# Results for crystals of three elements, maximum zone-centre phonon frequency without LO shift, Young's modulus, formation energy and elastic constant C13

For 6 crystals of three elements, maximum zone-centre phonon frequency without LO shift, Young's modulus, formation energy and elastic constant C13 were computed with revPBE+D3(BJ), using SIESTA, and are collected below.

| crystal | max. phonon at Γ, no LO shift (cm⁻¹) | Young's modulus (GPa) | formation energy (eV/atom) | C13 (GPa) |
|---|---|---|---|---|
| Rb2ICl (P4/mmm) | 119 | 22.4 | -2.15 | 5.67 |
| Al3AsP2 (P3m1) | 462 | 115.8 | -0.47 | 45.48 |
| Mg3Se2S (I-4m2) | 366 | 37.7 | -1.32 | 47.09 |
| MgGeN2 (R3m) | 804 | 163.6 | -0.53 | 53.52 |
| MgSnN2 (R3m) | 654 | 133.1 | -0.41 | 56.66 |
| ZnSiN2 (R3m) | 1030 | 239.7 | -0.66 | 95.85 |

Of all entries, ZnSiN2 comes out with the highest elastic constant C13 (95.85 GPa) and Rb2ICl with the lowest elastic constant C13 (5.67 GPa). Crystals with a higher elastic constant C13 tend to have a higher Young's modulus as well, though not in every case.

An exception is Mg3Se2S against Al3AsP2. Its elastic constant C13 is higher (47.09 GPa against 45.48 GPa), yet its Young's modulus is lower (37.7 GPa against 115.8 GPa). Averaged over the 3 crystals that contain nitrogen, the elastic constant C13 is 68.68 GPa. The remaining crystals average 32.75 GPa.